**Minimum direct gaps in a set of crystals of three elements**

Below are the minimum direct gaps of 12 crystals of three elements. They were calculated with rev-vdW-DF2. The program was Quantum ESPRESSO 7.5. The column for mean atomic mass needs no calculation. It is taken from the chemical formula.

| crystal | structure | minimum direct gap (eV) | mean atomic mass (u) |
|---|---|---|---|
| AlH2N | P3m1 | 5.091 | 11 |
| MgB2H8 | P-3m1 | 4.697 | 5 |
| Sn3SO6 | Cmcm | 2.550 | 48 |
| ZnGeO2 | Cmc2_1 | 2.029 | 43 |
| GePb3O4 | Cm | 1.886 | 95 |
| Sn5PbO6 | P4mm | 1.540 | 75 |
| Ge4S3O | Pm | 1.362 | 50 |
| Ge2PBr | Pmn2_1 | 1.169 | 64 |
| ZrSeS | P-3m1 | 1.160 | 67 |
| Sn3Se2S4 | P3m1 | 0.988 | 71 |
| MoTeSe | C2/m | 0.932 | 101 |
| Ge2Bi2Te5 | R3m | 0.351 | 133 |

- The table shows a tendency. The minimum direct gap mostly falls as the mean atomic mass grows.
- Compare GePb3O4 with Ge2PBr. The mean atomic mass is higher for GePb3O4 (95 u against 64 u). The minimum direct gap is larger for GePb3O4 (1.886 eV against 1.169 eV). This runs against the tendency.
- The minimum direct gap ranges from 0.351 eV for Ge2Bi2Te5 to 5.091 eV for AlH2N.